# Table: density and mean nearest-neighbour distance for crystals of space group P3m1 that contain tin

We calculate density and mean nearest-neighbour distance for 10 crystals of space group P3m1 that contain tin with PBE, using the unnamed code, and list them below. Mean atomic masses come from the chemical formulas, not from the calculations.

```
crystal      mean atomic mass (u)  density (g/cm³)  mean nearest-neighbour distance (Å)
Si20SnC3                       30              2.7                                 2.18
Si6GeSn                        45              3.3                                 2.41
Si8Ge3Sn2C3                    45              3.9                                 2.20
Si4Ge2SnC                      49              4.0                                 2.32
Si4SnC3                        33              4.1                                 1.97
ZnSnSeS                        74              4.2                                 2.52
Ge5Sn7                        100              5.3                                 2.68
KNaSn7                         99              5.3                                 3.19
GeSn3                         107              5.3                                 2.75
Sn2PbTe2Se                    130              6.7                                 3.11
```

The highest density belongs to Sn2PbTe2Se (6.7 g/cm³), the lowest to Si20SnC3 (2.7 g/cm³). Crystals with a higher density tend to have a higher mean atomic mass as well. Exceptions exist, among them Si4SnC3 and Si6GeSn. The density of Si4SnC3 is higher (4.1 g/cm³ versus 3.3 g/cm³), while its mean atomic mass is lower (33 u versus 45 u). The volume per atom explains why Si6GeSn is less dense than Si4SnC3 despite its heavier atoms. It reaches 22.50 Å³ for Si6GeSn and only 13.51 Å³ for Si4SnC3. Density is mean atomic mass divided by this volume, so the volume difference decides the result. The 5 crystals that contain silicon have a mean density of 3.6 g/cm³, the rest 5.4 g/cm³.